Point defects in crystals that contain arsenic and their change in volume per atom and distance to the site's neighbours

Each of the 9 point defects in crystals that contain arsenic below appears with its change in volume per atom and distance to the site's neighbours, computed with LDA in VASP.

| crystal | crystal structure | defect | change in volume (%) | mean distance to neighbours (Å) |
|---|---|---|---|---|
| Ga3SbAsP | P3m1 | Zn-doped, cell of 24 atoms | −1.0 | 2.48 |
| AlB3As2P2 | R3m | Se-doped, cell of 32 atoms | 0.3 | 2.16 |
| Al2InAsP2 | P3m1 | 25% Se | 3.7 | 2.57 |
| AlIn2Sb2As | Imm2 | Ge-doped, cell of 30 atoms | 0.6 | 2.64 |
| Al3SbAsP | P3m1 | S-doped, cell of 24 atoms | −0.2 | 2.48 |
| Al4InSbAs4 | Imm2 | Ga-doped, cell of 30 atoms | −0.1 | 2.53 |
| Al2In2As3P | R3m | Ge-doped, cell of 32 atoms | 0.7 | 2.52 |
| Ga4AsP3 | Pmm2 | 6.25% Sn | 2.0 | 2.52 |
| In5AsP4 | R3m | 20% Pb | 4.8 | 2.69 |

Among these crystals, the largest distance to the site's neighbours belongs to In5AsP4 with 20% Pb, at 2.69 Å, and the smallest to Se-doped AlB3As2P2, at 2.16 Å. There is a tendency for the distance to the site's neighbours to be larger where the change in volume per atom is larger.

Compared with Ge-doped AlIn2Sb2As, Ga4AsP3 with 6.25% Sn has the larger change in volume per atom (2.0 % against 0.6 %), but its distance to the site's neighbours, 2.52 Å, is smaller than the 2.64 Å of Ge-doped AlIn2Sb2As. Averaged over the 5 crystals that contain indium, the distance to the site's neighbours is 2.59 Å, compared with 2.41 Å for the rest.